Crystals of three elements compared by density, formation energy, density of states near the Fermi level and volume per atom

For 9 crystals of three elements, the density, formation energy, density of states near the Fermi level and volume per atom below were calculated with PBEsol in GPAW 26.7.0.

| crystal | structure | density (g/cm³) | formation energy (eV/atom) | DOS within 0.2 eV of the Fermi level (states/eV per atom) | volume per atom (Å³) |
|---|---|---|---|---|---|
| Al2RhIr | P4/mmm | 10.87 | -0.99 | 0.28 | 13.3 |
| Ta4NbC5 | C2/m | 13.28 | -0.67 | 0.32 | 11.0 |
| Cu3NF3 | Pm-3m | 6.06 | -0.63 | 0.64 | 10.2 |
| Al4CoPt | P4/mmm | 6.24 | -0.51 | 0.48 | 16.1 |
| Ru4Si3Ge | Pm | 8.55 | -0.50 | 0.67 | 13.6 |
| ScNbGe4 | I422 | 6.41 | -0.24 | 0.39 | 18.5 |
| ZnSiP2 | R3m | 3.41 | -0.20 | 0.14 | 18.9 |
| Zn3Pt3Sb2 | Pmm2 | 12.60 | -0.19 | 0.39 | 16.9 |
| TiAl2Ag | P3m1 | 5.37 | -0.06 | 0.91 | 16.2 |

As a tendency, the formation energy is higher where the volume per atom is larger. An exception: Al2RhIr has a larger volume per atom than Cu3NF3 (13.3 Å³ against 10.2 Å³), and still its formation energy of -0.99 eV/atom is lower than that of Cu3NF3, -0.63 eV/atom. With almost equal volume per atom, 16.1 Å³ for Al4CoPt and 16.2 Å³ for TiAl2Ag, the two still differ clearly in formation energy, -0.51 eV/atom against -0.06 eV/atom.